### Calculated minimum optical phonon frequency, maximum zone-centre phonon frequency without LO shift and mean nearest-neighbour distance of crystals of three elements

We calculate the minimum optical phonon frequency, maximum zone-centre phonon frequency without LO shift and mean nearest-neighbour distance of 14 crystals of three elements with optB88-vdW, using CP2K, and collect the results in the table below.

```
crystal      structure  min. optical phonon at Γ (cm⁻¹)  max. phonon at Γ, no LO shift (cm⁻¹)  mean nearest-neighbour distance (Å)
LiZnP     half-Heusler                              229                                353.81                                 2.50
HfNiSn    half-Heusler                              162                                202.28                                 2.66
Al4As3P          P-43m                              104                                390.42                                 2.43
Pt2BrN           P-4m2                               91                                644.44                                 2.20
HfTeS             P3m1                               77                                271.56                                 2.67
Ga2SbAs          P-4m2                               73                                233.80                                 2.58
La2AlSi           Amm2                               71                                312.34                                 2.90
ZnSnAs2          P-4m2                               65                                230.40                                 2.55
ZnPbSe2           P3m1                               46                                207.70                                 2.62
W3Te5S              Cm                               44                                346.76                                 2.62
La2CdS4         spinel                               22                                295.36                                 2.72
MoSnS4           P-6m2                              -35                                408.83                                 2.54
Ba3PbS4          Pm-3m                              -94                                192.79                                 3.19
GeBi2Te4         I-4m2                             -109                                 98.98                                 3.10
```

Of all crystals in the table, Ba3PbS4 has the largest mean nearest-neighbour distance (3.19 Å) and Pt2BrN the smallest (2.20 Å). The table shows a tendency for maximum zone-centre phonon frequency without LO shift to fall where mean nearest-neighbour distance rises. One departure is seen for La2AlSi, whose mean nearest-neighbour distance of 2.90 Å is larger than the 2.62 Å of ZnPbSe2, while its maximum zone-centre phonon frequency without LO shift of 312.34 cm⁻¹ is higher than the 207.70 cm⁻¹ of ZnPbSe2. If a row shows a negative frequency, read it as an imaginary one. It means the structure does not hold in this form.